In the table that follows, each of 8 single layers that contain sulfur is listed with its in-plane Young's modulus, effective electron mass and effective hole mass, as calculated in Quantum ESPRESSO 7.5 with PBE.

```
crystal	in-plane Young's modulus (N/m)	electron mass (mₑ)	hole mass (mₑ)
Ga2SeS	71.01	0.19	3.12
In2SeS	49.29	0.21	4.50
Sb2S3	71.64	0.24	0.44
HfSeS	71.31	0.39	0.22
HfS2	77.64	0.44	0.26
ZrS2	72.36	0.50	0.27
Al2SeS	73.51	0.53	2.40
MoTeS	99.81	0.68	3.78
```

The effective hole mass is largest for In2SeS, at 4.50 mₑ, and smallest for HfSeS, at 0.22 mₑ. Sorting the crystals by effective hole mass leaves the in-plane Young's modulus scattered, so within this table the two are not clearly related.